Single layers that contain sulfur and their calculated work function and mean nearest-neighbour distance

Gathered in the table are 18 single layers that contain sulfur, together with their work function and mean nearest-neighbour distance as calculated with GPAW 26.7.0 using r2SCAN.

\begin{tabular}{lrr}
\hline
crystal & work function (eV) & mean nearest-neighbour distance (Å) \\
\hline
HfVTe2S2 & 5.40 & 2.568 \\
HfTaSe2S2 & 5.05 & 2.530 \\
TiSnSe2S2 & 6.21 & 2.518 \\
MoSnSe2S2 & 5.67 & 2.486 \\
TiSeS & 5.60 & 2.465 \\
MoSeS & 4.89 & 2.451 \\
HfMo2S6 & 5.67 & 2.451 \\
Ta2WS6 & 6.05 & 2.432 \\
TaMoS4 & 6.13 & 2.430 \\
ReSnS4 & 5.66 & 2.427 \\
NbMoS4 & 6.20 & 2.425 \\
NbWS4 & 6.08 & 2.422 \\
TaW2S6 & 5.96 & 2.419 \\
ReWS4 & 4.26 & 2.384 \\
TiReS4 & 5.96 & 2.383 \\
VMoS4 & 6.12 & 2.366 \\
Fe2SeS & 4.68 & 2.186 \\
FeS & 4.95 & 2.158 \\
\hline
\end{tabular}

ReWS4 has the smallest work function in the table, 4.26 eV, whereas that of TiSnSe2S2, 6.21 eV, is the largest. Knowing the mean nearest-neighbour distance of a crystal in this set says little about its work function, since the two vary without any evident pattern. Although the mean nearest-neighbour distances of HfTaSe2S2 (2.530 Å) and TiSnSe2S2 (2.518 Å) are almost equal, their work functions differ markedly, at 5.05 eV and 6.21 eV.